Point defects in crystals that contain silicon: maximum gap near the Fermi level and maximum shift of a host atom

For 13 point defects in crystals that contain silicon I calculated the maximum gap near the Fermi level and maximum shift of a host atom with GFN1-xTB, using tblite, and collected the results below.

```
crystal   crystal structure                                                                      defect  max. gap near the Fermi level (eV)  max. shift of a host atom (Å)
Si2Ge                 I-4m2                          Ge-on-Si antisite (next to 4 Si), cell of 30 atoms                                 0.4                            0.1
Si3Ge2                   Cm                                           Li interstitial, cell of 31 atoms                                 0.4                            0.1
GeSiC2                  R3m                                           Cu interstitial, cell of 29 atoms                                 0.5                            0.1
Si2GeN4                  Pm                           Si-on-Ge antisite (site 2 of 2), cell of 28 atoms                                 3.8                            0.1
Si3Ge4Sn              P-4m2                                         Ge-on-Sn antisite, cell of 32 atoms                                 0.3                            0.1
Si                 I4_1/amd    Si interstitial, +1% biaxial strain in the (001) plane, cell of 33 atoms                                 0.5                            0.1
TiSi4C5                 R3m                                   C vacancy (site 5 of 5), cell of 39 atoms                                 0.7                            0.1
Si5Ge6Sn                 Cm                           Sn-on-Ge antisite (site 5 of 6), cell of 36 atoms                                 0.3                            0.2
ZrSi5N8                 I-4                           Zr-on-Si antisite (site 2 of 2), cell of 28 atoms                                 1.6                            0.2
Si4PbC5                 R3m                           Pb-on-Si antisite (site 4 of 4), cell of 30 atoms                                 1.6                            0.3
SiC                  P6_3mc  O interstitial, +4.5% biaxial strain in the (0001) plane, cell of 33 atoms                                 2.0                            0.5
Si3Ge                  P3m1      Ge vacancy, −1.5% biaxial strain in the (0001) plane, cell of 35 atoms                                 0.2                            0.5
Si5SnC6                P3m1                                           Sn interstitial, cell of 37 atoms                                 0.5                            1.5
```

There is no clear trend linking maximum gap near the Fermi level to maximum shift of a host atom among these crystals. The maximum gap near the Fermi level runs from 0.2 eV for the Ge vacancy in Si3Ge up to 3.8 eV for the Si-on-Ge antisite in Si2GeN4.